The table holds the minimum direct gap and ionisation energy of 9 films that contain tin. All values are my own calculations with HSE06, run in VASP 6.6.1. The crystal structures were relaxed beforehand with PBEsol, not with the method used here.

```
crystal           crystal structure             film  minimum direct gap (eV)  ionisation energy (eV)
NaSnN(11-20)                 P6_3mc            5.0 Å                    1.034                   4.092
SnF2(001)                  P4_12_12            8.2 Å                    5.290                   6.414
GeSn2Te2S(11-20)               P3m1            4.2 Å                    1.662                   5.077
SnSeS(110)                   I4_1md            7.9 Å                    1.527                   6.339
PtSnS(001)                    P2_13            6.1 Å                    1.481                   5.841
Sn3N4(0001)                  P6_3/m            3.4 Å                    2.465                   6.854
Sn2TeS(010)                      Cm            4.3 Å                    1.845                   5.100
Si2Ge3Sn(100)                 I-4m2  8.1 Å, H-capped                    1.538                   4.755
SiGe4Sn(010)                   Imm2  8.2 Å, H-capped                    1.517                   4.751
```

As a rule, a higher ionisation energy goes with a larger minimum direct gap in this table. An exception I find is PtSnS(001), whose ionisation energy (5.841 eV) is higher than that of Si2Ge3Sn(100) (4.755 eV) while its minimum direct gap (1.481 eV) is smaller than that of Si2Ge3Sn(100) (1.538 eV).